# Results for crystals that contain beryllium: effective hole mass, effective electron mass and extinction coefficient at 589 nm

This section turns to 6 crystals that contain beryllium, whose effective hole mass, effective electron mass and extinction coefficient at 589 nm were computed with PBEsol as implemented in VASP 6.6.1 and are listed in the table that follows. Calculations like these leave open whether all of the crystals can be produced, and a number of them have so far existed only on paper.

```
crystal     structure  hole mass (mₑ)  electron mass (mₑ)  extinction coefficient at 589 nm
BeO          P4_2/mnm            1.19                 0.6                             0.000
Mg3BeGe4P8         C2            0.30                 0.3                             0.542
Be8S7O           Imm2            0.72                 0.6                             0.000
ZnBeSi2As4      I-42m            0.18                 0.2                             0.625
Be4SO3           Imma            0.80                 0.5                             0.000
Zn3Be2TeS4        R3m            0.36                 0.2                             0.013
```

For the 3 crystals that contain oxygen, the extinction coefficient at 589 nm averages 0.000, whereas for the remaining crystals it averages 0.393. Broadly speaking, the extinction coefficient at 589 nm falls as the effective hole mass rises in this set, so that crystals with a larger effective hole mass mostly show a lower extinction coefficient at 589 nm.